# Cadmium vacancies in crystals that contain selenium: outward shift of the neighbours, maximum gap near the Fermi level and maximum shift of a host atom

This table lists the outward shift of the neighbours, maximum gap near the Fermi level and maximum shift of a host atom of 9 cadmium vacancies in crystals that contain selenium, calculated with PBEsol in VASP 6.6.1.

\begin{tabular}{lrrrrr}
\hline
crystal & crystal structure & defect & mean outward shift of neighbours (Å) & max. gap near the Fermi level (eV) & max. shift of a host atom (Å) \\
\hline
Cd4Hg2Se3S3 & Cm & Cd vacancy (site 4 of 4), cell of 23 atoms & -0.197 & 0.38 & 0.252 \\
CdSe & wurtzite & Cd vacancy, cell of 35 atoms & -0.214 & 0.66 & 0.253 \\
Cd3HgSe4 & P-43m & Cd vacancy, cell of 31 atoms & -0.261 & 0.27 & 0.262 \\
Cd2SeS & P3m1 & Cd vacancy (next to 1 S and 3 Se), cell of 35 atoms & -0.249 & 0.82 & 0.285 \\
Zn5Cd3Se4S4 & Cm & Cd vacancy (site 3 of 3), cell of 31 atoms & -0.199 & 1.19 & 0.285 \\
Cd4Te3Se & P-43m & Cd vacancy, cell of 31 atoms & -0.281 & 0.62 & 0.333 \\
MgCd4Te4Se & Cm & Cd vacancy (site 2 of 4), cell of 29 atoms & -0.214 & 1.05 & 0.345 \\
Zn2Cd2SeS3 & P3m1 & Cd vacancy (next to 1 S and 3 Se), cell of 31 atoms & -0.289 & 1.06 & 0.348 \\
Cd2TeSe & P3m1 & Cd vacancy (next to 3 Se and 1 Te), cell of 35 atoms & -0.171 & 0.51 & 0.366 \\
\hline
\end{tabular}

Within the table, the outward shift of the neighbours is largest for the Cd vacancy in Cd2TeSe, at -0.171 Å, and smallest for the Cd vacancy in Zn2Cd2SeS3, at -0.289 Å. In this table, the outward shift of the neighbours and the maximum gap near the Fermi level show no clear relation. The Cd vacancy in Cd4Hg2Se3S3 and the Cd vacancy in Zn5Cd3Se4S4 have nearly the same outward shift of the neighbours (-0.197 Å and -0.199 Å) but clearly different values of the maximum gap near the Fermi level (0.38 eV and 1.19 eV).